Effective electron mass and minimum direct gap computed for crystals that contain caesium

Table 1 gives calculated values of effective electron mass and minimum direct gap for 10 crystals that contain caesium. The calculations used r2SCAN and were run in Quantum ESPRESSO 7.5. The crystal structures were relaxed beforehand with PBE. The column of mean atomic masses is derived from the formulas, not from the calculations.

```
crystal               mean atomic mass (u)  electron mass (mₑ)  minimum direct gap (eV)
CsAu3O2 (P-3m1)                      126.0                1.33                      2.3
Cs2IBr (P4/mmm)                      118.2                0.32                      4.4
Cs2O (R-3m)                           93.9                0.42                      1.2
Cs3BrCl2 (P-6m2)                      91.6                0.42                      4.8
CsAg3O2 (P-3m1)                       81.4                1.16                      1.7
Cs3Rb2KBr3Cl3 (Cmm2)                  79.6                0.35                      4.9
CsRbCl2 (P4/mmm)                      72.3                0.37                      5.6
CsH (CsCl type)                       67.0                0.39                      3.2
Cs2PdCl6 (Fm-3m)                      65.0                1.14                      1.7
CsLi3O2 (P-3m1)                       31.0                0.50                      2.5
```

Where the effective electron mass is larger, the minimum direct gap is usually smaller. One exception concerns CsAu3O2 and Cs2O. Of the two, CsAu3O2 has the larger effective electron mass, at 1.33 mₑ compared with 0.42 mₑ. Its minimum direct gap of 2.3 eV is nevertheless larger than the 1.2 eV found for Cs2O.